# Distance to the site's neighbours, density of states near the Fermi level and change in volume per atom for a set of point defects in crystals that contain calcium

Calculations with PBEsol in the unnamed plane-wave code provided the distance to the site's neighbours, density of states near the Fermi level and change in volume per atom of 7 point defects in crystals that contain calcium, which are summarized in the table below.

| crystal | crystal structure | defect | mean distance to neighbours (Å) | DOS within 0.4 eV of the Fermi level (states/eV per atom) | change in volume (%) |
|---|---|---|---|---|---|
| SrCaZr2Al8 | R3m | Ti-doped, cell of 48 atoms | 3.1627 | 0.5 | −0.487 |
| CaYMg4 | F-43m | Cd-doped, cell of 24 atoms | 2.9848 | 0.8 | −1.130 |
| Ca3Au3Sb2P | P-6 | 8.33% S | 2.9147 | 0.2 | −0.400 |
| CaNbPd6 | P4/mmm | La-doped, cell of 32 atoms | 2.9028 | 0.3 | 0.995 |
| CaCuP | P6_3/mmc | Hg-doped, cell of 24 atoms | 2.4760 | 0.3 | 3.153 |
| Ca2CuO3 | Immm | S-doped, cell of 30 atoms | 2.1519 | 0.1 | 6.420 |
| CaCu2O3 | Pmmn | Ga-doped, cell of 48 atoms | 1.9422 | 0.3 | −0.463 |

When the crystals are compared pairwise, the one with the higher density of states near the Fermi level mostly has the smaller change in volume per atom. Not every pair follows the rule. For Hg-doped CaCuP the density of states near the Fermi level is 0.3 states/eV per atom and for Ca3Au3Sb2P with 8.33% S it is 0.2 states/eV per atom, yet the change in volume per atom of Hg-doped CaCuP (3.153 %) is larger than that of Ca3Au3Sb2P with 8.33% S (−0.400 %). Averaged over the 3 crystals that contain copper, the density of states near the Fermi level is 0.2 states/eV per atom. For the remaining crystals the average is 0.5 states/eV per atom.